**Calculated work function, band gap and mean nearest-neighbour distance of films that contain tellurium**

The table below lists the work function, band gap and mean nearest-neighbour distance of 9 films that contain tellurium, all calculated with PBEsol in Quantum ESPRESSO.

```
crystal            crystal structure                     film  work function (eV)  band gap (eV)  mean nearest-neighbour distance (Å)
RhTe2(100)                      Pnnm                   13.5 Å               4.732          0.000                               2.5840
NiTe2(10-10)                       –  10 Å, Te at the surface               4.782          0.000                               2.5156
PtTeS(11-20)                    P3m1                    9.6 Å               5.058          0.000                               2.4333
NiPtTe2(11-20)                   R3m                    5.8 Å               4.803          0.000                               2.5014
SnPb4Te3S2(11-20)               R-3m                    6.6 Å               4.238          0.000                               2.8712
Cr3Te2Se(10-10)                    –  10 Å, Se at the surface               4.608          0.000                               2.7101
LaTe(001)                  rock salt                    9.6 Å               2.787          0.000                               3.1091
TlMo3Te3(10-10)               P6_3/m                    8.2 Å               3.692          0.000                               2.8020
Cr3Te2S(10-10)                     –   10 Å, S at the surface               4.578          0.000                               2.6701
```

Sorting the crystals by mean nearest-neighbour distance reveals a general tendency for the work function to be smaller where the mean nearest-neighbour distance is larger. The trend does not hold for every pair. For SnPb4Te3S2(11-20) the mean nearest-neighbour distance is 2.8712 Å, larger than the 2.8020 Å of TlMo3Te3(10-10), but the work function of SnPb4Te3S2(11-20) is 4.238 eV, which is larger than the 3.692 eV found for TlMo3Te3(10-10). Among all entries, the largest mean nearest-neighbour distance is found for LaTe(001) and the smallest mean nearest-neighbour distance for PtTeS(11-20), with values of 3.1091 Å and 2.4333 Å respectively.